The following table gives calculated band gaps for 15 crystals that contain gallium. The calculations used EV93 and were carried out with VASP. Structural relaxation was carried out separately, with r2SCAN, before the properties were computed. The column of mean atomic mass is computed from composition, not from the calculations.

<table>
<tr><th>crystal</th><th>mean atomic mass (u)</th><th>band gap (eV)</th></tr>
<tr><td>MgGa2O4 (R3m)</td><td>32.5</td><td>3.028</td></tr>
<tr><td>MgAlGaO4 (Cm)</td><td>26.4</td><td>3.635</td></tr>
<tr><td>Ga2CuAgO4 (P-6m2)</td><td>46.9</td><td>0.471</td></tr>
<tr><td>GaIn3Cd2O8 (R-3m)</td><td>54.8</td><td>1.565</td></tr>
<tr><td>Mg2Al3GaO8 (Cm)</td><td>23.4</td><td>4.509</td></tr>
<tr><td>Ga2O3 (C2/m)</td><td>37.5</td><td>2.785</td></tr>
<tr><td>AlGaAu2S4 (I-4)</td><td>77.4</td><td>0.942</td></tr>
<tr><td>GaBN2 (P-4m2)</td><td>27.1</td><td>3.527</td></tr>
<tr><td>Ga2O3 (R-3c)</td><td>37.5</td><td>3.199</td></tr>
<tr><td>MgGa2Se4 (I-42m)</td><td>68.5</td><td>1.782</td></tr>
<tr><td>Mg2GaIn3O8 (R-3m)</td><td>42.2</td><td>2.571</td></tr>
<tr><td>GaN (rock salt)</td><td>41.9</td><td>1.008</td></tr>
<tr><td>Ga7Sb2As5 (R3m)</td><td>79.0</td><td>0.000</td></tr>
<tr><td>GaAl3N4 (R-3m)</td><td>25.8</td><td>3.488</td></tr>
<tr><td>GaN (wurtzite)</td><td>41.9</td><td>2.220</td></tr>
</table>

Within the table, the band gap is largest for Mg2Al3GaO8, at 4.509 eV, and smallest for Ga7Sb2As5, at 0.000 eV. Across the table, the band gap mostly falls as the mean atomic mass rises, though not in every case. One case that departs from this is MgGa2Se4, whose mean atomic mass of 68.5 u exceeds the 46.9 u of Ga2CuAgO4, while its band gap of 1.782 eV is larger than the 0.471 eV of Ga2CuAgO4. The 5 crystals that contain magnesium have a mean band gap of 3.105 eV, compared with 1.921 eV for the others.